Calculated with rev-vdW-DF2 in VASP, the formation energy and lattice parameter a of 16 crystals of space group P-6m2 that contain sulfur are listed here.

```
crystal    formation energy (eV/atom)   a (Å)
WSnSe2S2                      -0.3506  3.4552
Mo2Te3S                       -0.3936  3.4352
HfWS4                         -1.1644  3.3360
ZrMoTe2S2                     -0.7321  3.3199
HgPbS2                        -0.1589  4.1801
W2Se3S                        -0.6458  3.2671
TaFeTe2S2                     -0.2603  3.4008
TaNbW2S8                      -1.0724  3.2435
MoSnTe2S2                     -0.2592  3.5817
VMoSe2S2                      -0.8531  3.2388
PtTeS                         -0.0047  3.6274
TiReS4                        -0.8811  3.2837
VMoS4                         -1.0406  3.1642
VReSe2S2                      -0.5634  3.2807
ReWS4                         -0.6713  3.1819
TaCrS4                        -0.9588  3.1920
```

- As a rule, though not in every case, the crystals with a higher formation energy also have a larger lattice parameter a.
- ReWS4 and HfWS4 go against this tendency. The formation energy of ReWS4 is -0.6713 eV/atom and that of HfWS4 is -1.1644 eV/atom, but the lattice parameter a of ReWS4, 3.1819 Å, is smaller than that of HfWS4, 3.3360 Å.
- Formation energy ranges from -1.1644 eV/atom for HfWS4 to -0.0047 eV/atom for PtTeS.
- Mean formation energy: -0.3300 eV/atom for the 5 crystals that contain tellurium, -0.7600 eV/atom for the others.